The defect formation energy and maximum gap near the Fermi level of point defects in crystals that contain scandium

This table holds calculated values, not measured ones: the defect formation energy and maximum gap near the Fermi level of 9 point defects in crystals that contain scandium, obtained with PBEsol in VASP.

```json
[
  {"crystal": "YSc5N6", "crystal structure": "P2/m", "defect": "N vacancy (site 3 of 4), cell of 23 atoms", "defect formation energy (eV)": 3.569, "max. gap near the Fermi level (eV)": 0.26},
  {"crystal": "YSc2Ga2N5", "crystal structure": "R-3m", "defect": "Y-on-Sc antisite, cell of 30 atoms", "defect formation energy (eV)": 0.727, "max. gap near the Fermi level (eV)": 0.89},
  {"crystal": "ScAl3In2N6", "crystal structure": "P3m1", "defect": "O interstitial, cell of 37 atoms", "defect formation energy (eV)": -1.115, "max. gap near the Fermi level (eV)": 0.93},
  {"crystal": "ScAlCO", "crystal structure": "P6_3mc", "defect": "Sc interstitial, cell of 33 atoms", "defect formation energy (eV)": 4.196, "max. gap near the Fermi level (eV)": 1.04},
  {"crystal": "Sc2Al3InN6", "crystal structure": "Cm", "defect": "N vacancy (next to 2 Al, 2 In and 2 Sc), cell of 35 atoms", "defect formation energy (eV)": 2.881, "max. gap near the Fermi level (eV)": 1.10},
  {"crystal": "ScInN2", "crystal structure": "P3m1", "defect": "In-on-Sc antisite, cell of 36 atoms", "defect formation energy (eV)": 3.556, "max. gap near the Fermi level (eV)": 1.34},
  {"crystal": "ScInCdO4", "crystal structure": "R3m", "defect": "Cd vacancy, cell of 27 atoms", "defect formation energy (eV)": 5.335, "max. gap near the Fermi level (eV)": 1.47},
  {"crystal": "Sc4SnO8", "crystal structure": "C2/m", "defect": "O vacancy (next to 1 Sc and 2 Sn), cell of 25 atoms", "defect formation energy (eV)": 4.692, "max. gap near the Fermi level (eV)": 1.66},
  {"crystal": "ScGa3O6", "crystal structure": "Cm", "defect": "O vacancy (next to 1 Ga and 2 Sc), cell of 29 atoms", "defect formation energy (eV)": 4.850, "max. gap near the Fermi level (eV)": 2.15}
]
```

A higher defect formation energy usually goes with a larger maximum gap near the Fermi level here. Compare the N vacancy in YSc5N6 with the O interstitial in ScAl3In2N6. Although the N vacancy in YSc5N6 has the higher defect formation energy, 3.569 eV against -1.115 eV, its maximum gap near the Fermi level of 0.26 eV is smaller than that of the O interstitial in ScAl3In2N6, 0.93 eV. I find the largest maximum gap near the Fermi level for the O vacancy in ScGa3O6, 2.15 eV, and the smallest for the N vacancy in YSc5N6, 0.26 eV. Averaged over the 4 crystals that contain oxygen, the maximum gap near the Fermi level is 1.58 eV, compared with 0.90 eV for the remaining crystals.